This entry lists 13 crystals of space group R-3m together with their minimum direct gap, volume per atom and formation energy, which I obtained from HSE06 calculations in the unnamed plane-wave code.

| crystal | minimum direct gap (eV) | volume per atom (Å³) | formation energy (eV/atom) |
|---|---|---|---|
| Sn2Pb3S5 | 0.32 | 25.764 | -0.4795 |
| MgZn3C4N8 | 3.91 | 10.799 | -0.1768 |
| ScAgO2 | 4.16 | 13.849 | -2.4022 |
| LaSiO | 1.24 | 20.040 | -2.2027 |
| LuSiO | 1.66 | 16.352 | -2.2341 |
| Sn2Pb3Se5 | 0.28 | 28.520 | -0.5199 |
| Ga4C3 | 2.13 | 12.326 | 0.4669 |
| SnPb6S7 | 0.65 | 26.288 | -0.5376 |
| Al4C3 | 2.90 | 11.416 | -0.2024 |
| GaCuO2 | 3.80 | 10.982 | -1.4299 |
| SnPb6Te7 | 1.00 | 34.248 | -0.4406 |
| GaCuS2 | 2.50 | 19.441 | -0.5192 |
| GaCuSe2 | 1.46 | 22.907 | -0.3779 |

In this set the volume per atom is smallest for MgZn3C4N8 (10.799 Å³) and largest for SnPb6Te7 (34.248 Å³). Where the volume per atom is larger, the minimum direct gap tends to be smaller, with some exceptions.

ScAgO2 does not fit this: its volume per atom is larger than that of Al4C3 (13.849 Å³ against 11.416 Å³), yet its minimum direct gap is larger (4.16 eV against 2.90 eV). The 4 crystals that contain lead have a mean volume per atom of 28.705 Å³, the others one of 15.346 Å³.